Below are the volume per atom, density, lattice parameter b and formation energy of 6 crystals of space group Amm2 that contain nitrogen. All values come from TM calculations run in VASP.

```
crystal   volume per atom (Å³)  density (g/cm³)  b (Å)  formation energy (eV/atom)
ZrV3CN3                   9.69              6.4  8.505                      −1.069
Ta5Nb3N8                 10.60             12.7  5.920                      −1.214
ZrMo3CN3                 10.63              8.5  8.582                      −0.542
Hf3Ta5N8                 10.88             14.8  6.031                      −1.410
ZrNb3CN3                 11.19              7.9  8.959                      −1.192
ZrHf3CN3                 11.81             12.0  9.102                      −1.719
```

On the whole, the lattice parameter b goes up with the volume per atom: where the volume per atom is larger, the lattice parameter b is mostly larger too. For Ta5Nb3N8 against ZrV3CN3 it works the other way: the larger volume per atom belongs to Ta5Nb3N8 (10.60 Å³ against 9.69 Å³), but the lattice parameter b of Ta5Nb3N8 is smaller (5.920 Å against 8.505 Å). For Ta5Nb3N8 the volume per atom is 10.60 Å³ and for ZrMo3CN3 it is 10.63 Å³, which is nearly the same. The lattice parameters b differ clearly, though, at 5.920 Å and 8.582 Å. The lattice parameter b is largest for ZrHf3CN3 (9.102 Å) and smallest for Ta5Nb3N8 (5.920 Å).

Not every crystal here is known to be makeable. Calculations like these cannot show that, and some exist only on paper.